### Values of maximum zone-centre phonon frequency without LO shift, Poisson's ratio, elastic constant C12 and transverse speed of sound in crystals of two elements

Here are 8 crystals of two elements with their maximum zone-centre phonon frequency without LO shift, Poisson's ratio, elastic constant C12 and transverse speed of sound. The values were calculated with MACE-MPA-0, using MACE.

| crystal | structure | max. phonon at Γ, no LO shift (cm⁻¹) | Poisson's ratio | C12 (GPa) | transverse speed of sound (km/s) |
|---|---|---|---|---|---|
| MoC | WC type | 505.88 | 0.32 | 225.68 | 4.1 |
| CoRh | WC type | 258.58 | 0.28 | 157.19 | 3.3 |
| NiPd | NiAs type | 251.23 | 0.32 | 135.77 | 2.6 |
| AgRh3 | P4/mmm | 178.94 | 0.31 | 78.41 | 2.6 |
| NbPt3 | P6_3/mmc | 168.65 | 0.33 | 207.61 | 2.4 |
| LaSn3 | Cu3Au type | 126.55 | 0.31 | 41.82 | 1.7 |
| Cd3As2 | Ia-3 | 184.79 | 0.37 | 39.33 | 1.4 |
| Ca3Au8 | Im-3m | 160.04 | 0.39 | 38.59 | 1.0 |

Of the crystals in the table, MoC has the highest maximum zone-centre phonon frequency without LO shift (505.88 cm⁻¹) and LaSn3 the lowest maximum zone-centre phonon frequency without LO shift (126.55 cm⁻¹). There is a tendency for a higher transverse speed of sound to go with a higher maximum zone-centre phonon frequency without LO shift. It is a tendency, not a strict rule. Compare NbPt3 with Cd3As2: the transverse speed of sound is 2.4 km/s for NbPt3 and 1.4 km/s for Cd3As2, so NbPt3 has the higher transverse speed of sound. Even so, its maximum zone-centre phonon frequency without LO shift of 168.65 cm⁻¹ is lower than the 184.79 cm⁻¹ of Cd3As2.